For 17 selenium-doped crystals that contain oxygen, we calculated gap between filled and empty levels and distance to the site's neighbours with r2SCAN+D3(BJ)-ATM as implemented in the unnamed code, and the results are collected below.

| crystal | crystal structure | defect | gap between filled and empty levels (eV) | mean distance to neighbours (Å) |
|---|---|---|---|---|
| La2O3 | P-3m1 | Se-doped, cell of 45 atoms | 3.598 | 2.794 |
| Ba2LaTaO6 | R-3 | Se-doped, cell of 30 atoms | 3.027 | 2.689 |
| Y2O3 | Ia-3 | Se-doped, cell of 40 atoms | 3.629 | 2.674 |
| LaBiTe2O | P4/nmm | Se-doped, cell of 30 atoms | 0.723 | 2.647 |
| Ta2O5 | Cmmm | Se-doped, cell of 42 atoms | 1.895 | 2.573 |
| ZnSnO3 | R-3 | Se-doped, cell of 40 atoms | 0.622 | 2.475 |
| TiO2 | Pnma | Se-doped, cell of 24 atoms | 1.651 | 2.456 |
| LiTaO3 | R3c | Se-doped, cell of 40 atoms | 2.313 | 2.431 |
| Ca2Ta2O7 | Fd-3m | Se-doped, cell of 44 atoms | 2.071 | 2.420 |
| KNbO3 | P4mm | Se-doped, cell of 40 atoms | 1.041 | 2.414 |
| SrTiO3 | I4/mcm | Se-doped, cell of 40 atoms | 1.918 | 2.335 |
| MgO | rock salt | Se-doped, cell of 54 atoms | 1.335 | 2.284 |
| NbAlO4 | C2/m | Se-doped, cell of 48 atoms | 2.779 | 2.279 |
| ZnGeO3 | R3c | Se-doped, cell of 40 atoms | 1.419 | 2.265 |
| Si2N2O | Cmc2_1 | Se-doped, cell of 60 atoms | 5.205 | 2.208 |
| Na3InP2O8 | C2/m | Se-doped, cell of 42 atoms | 3.687 | 2.172 |
| KClO3 | P2_1/m | Se-doped, cell of 40 atoms | 1.265 | 1.655 |

For the gap between filled and empty levels, the extremes are Se-doped Si2N2O (5.205 eV) and Se-doped ZnSnO3 (0.622 eV). There is no obvious pattern linking the distance to the site's neighbours to the gap between filled and empty levels in these results.